## Crystals that contain titanium compared by longitudinal speed of sound and elastic constant C33

The table lists longitudinal speed of sound and elastic constant C33 for 11 crystals that contain titanium. All values were calculated with PBEsol in the unnamed plane-wave code.

<table>
<tr><th>crystal</th><th>longitudinal speed of sound (km/s)</th><th>C33 (GPa)</th></tr>
<tr><td>TiO2 (P6_222)</td><td>6.57</td><td>107.43</td></tr>
<tr><td>La2TiPbO6 (R-3)</td><td>4.73</td><td>145.20</td></tr>
<tr><td>Ti5Ni3 (P4/mmm)</td><td>5.96</td><td>175.15</td></tr>
<tr><td>Ti2Al2NiCu2Pt (P-4m2)</td><td>5.47</td><td>199.37</td></tr>
<tr><td>TiNi6Si4 (P-6m2)</td><td>6.85</td><td>302.22</td></tr>
<tr><td>TiTa2Mo3 (P4/mmm)</td><td>4.97</td><td>322.71</td></tr>
<tr><td>SrTiO3 (I4/mcm)</td><td>7.78</td><td>344.11</td></tr>
<tr><td>TiV2N (P4/nmm)</td><td>7.62</td><td>380.36</td></tr>
<tr><td>TiCoN2 (P3m1)</td><td>8.22</td><td>443.86</td></tr>
<tr><td>ZrTi2N2O (I4mm)</td><td>8.41</td><td>522.82</td></tr>
<tr><td>TiMoC2 (P4/mmm)</td><td>9.38</td><td>732.09</td></tr>
</table>

Sort the rows by elastic constant C33, and the longitudinal speed of sound mostly rises along with it. Exceptions exist. Take TiTa2Mo3: its elastic constant C33, 322.71 GPa, is higher than that of TiO2, 107.43 GPa. Yet its longitudinal speed of sound, 4.97 km/s, is lower than that of TiO2, 6.57 km/s. The highest elastic constant C33 belongs to TiMoC2 (732.09 GPa), and the lowest elastic constant C33 to TiO2 (107.43 GPa). Some of these crystals exist only on paper. Calculations of this kind do not show which ones can be made.